The workflow computed band gaps for 11 crystals that contain arsenic. It used HSE03 as the method and VASP as the program. The results are collected in the following table. The crystal structures were relaxed beforehand with PBEsol. The column for mean atomic mass does not come from the calculations. It is derived from the formula of each crystal.

```
crystal             mean atomic mass (u)  band gap (eV)
As2Se5 (Fdd2)                       77.8           2.06
Al3As2P (P3m1)                      43.6           1.88
Ga3As2P (Imm2)                      65.0           1.68
Al3BAs4 (P-43m)                     48.9           1.07
Al8Sb4AsP3 (R3m)                    54.4           0.89
AlInSbAs (P3m1)                     84.6           0.52
Al3Ga2Sb2As3 (R3m)                  68.9           0.38
In3SbAsP (Imm2)                     95.4           0.37
In3SbAs2 (P3m1)                    102.7           0.00
PdAs2 (Pa-3)                        85.4           0.00
In3AsPN (P3m1)                      77.4           0.00
```

Consider the 4 crystals that contain indium. Their band gap averages 0.22 eV. The remaining crystals average 1.14 eV. In this table, a larger band gap tends to go with a lower mean atomic mass. The tendency has exceptions. Compare As2Se5 with Al8Sb4AsP3. The band gap is 2.06 eV for As2Se5 and 0.89 eV for Al8Sb4AsP3, so it is larger for As2Se5. The mean atomic mass is 77.8 u for As2Se5 and 54.4 u for Al8Sb4AsP3, which is higher for As2Se5.